For 12 crystals that contain germanium, the following table gives the density, mean nearest-neighbour distance and formation energy as calculated with r2SCAN in the unnamed plane-wave code.

```
crystal     structure  density (g/cm³)  mean nearest-neighbour distance (Å)  formation energy (eV/atom)
MgGeSbN          P3m1             4.67                                2.121                       -0.21
Ga4GeSb2Te      I-42m             5.42                                2.537                       -0.23
AuGe4            Ccce             8.50                                2.622                        0.28
GeSnTe2            Cm             6.07                                2.908                       -0.14
Pd4Si3Ge           R3             8.29                                2.552                       -0.29
TaSiGe             Cm            10.20                                2.705                       -0.24
Ge3Sb4           P31c             5.30                                2.683                        0.22
Cs2HgGeCl6       Amm2             4.04                                2.768                       -1.48
Zr2NiPtGe2      P-4m2             8.84                                2.595                       -0.97
TiGeP2O            Cc             3.21                                1.992                       -0.81
HfGeN2          P-6m2             9.22                                2.280                       -0.37
Nb2V2SiGe        P4mm             7.17                                2.566                       -0.60
```

Across the table, the mean nearest-neighbour distance gives no clear indication of the density.